### Calculated maximum zone-centre phonon frequency without LO shift and volume per atom: crystals that contain lithium

This table gives calculated values of the maximum zone-centre phonon frequency without LO shift and volume per atom for 16 crystals that contain lithium. All values come from PBE+D3(BJ) calculations run in Quantum ESPRESSO.

| crystal | max. phonon at Γ, no LO shift (cm⁻¹) | volume per atom (Å³) |
|---|---|---|
| Li2O (antifluorite) | 559.4 | 7.72 |
| LiHO (P4/nmm) | 3768.5 | 8.34 |
| LiInO2 (P4/nmm) | 704.6 | 11.48 |
| LiAsO2 (P4mm) | 593.8 | 11.89 |
| Li5PH2 (P4/mmm) | 923.2 | 12.51 |
| LiBiO2 (P4mm) | 470.0 | 13.78 |
| Li2S (antifluorite) | 407.0 | 14.39 |
| LiHg (CsCl type) | 285.4 | 17.06 |
| Li3Bi (Fm-3m) | 343.6 | 17.30 |
| LiAlSe2 (R-3m) | 413.5 | 18.03 |
| LiCuBr2 (P-4m2) | 337.7 | 21.77 |
| LiSe2ClO2 (Imm2) | 876.3 | 21.93 |
| LiAlTe2 (R-3m) | 349.4 | 23.20 |
| LiAsBr4 (R-3m) | 242.0 | 24.01 |
| LiSbBr4 (R-3m) | 226.0 | 26.40 |
| LiBiBr4 (R-3m) | 218.5 | 27.39 |

The volume per atom ranges from 7.72 Å³ for Li2O to 27.39 Å³ for LiBiBr4. As a tendency, a crystal with a higher maximum zone-centre phonon frequency without LO shift has a smaller volume per atom. One exception is LiSe2ClO2, whose maximum zone-centre phonon frequency without LO shift of 876.3 cm⁻¹ is higher than the 407.0 cm⁻¹ of Li2S, whilst its volume per atom, 21.93 Å³, is larger than 14.39 Å³. Likewise, Li5PH2 has a higher maximum zone-centre phonon frequency without LO shift than Li2O (923.2 cm⁻¹ and 559.4 cm⁻¹), although the volume per atom of Li5PH2, 12.51 Å³, is larger than the 7.72 Å³ found for Li2O.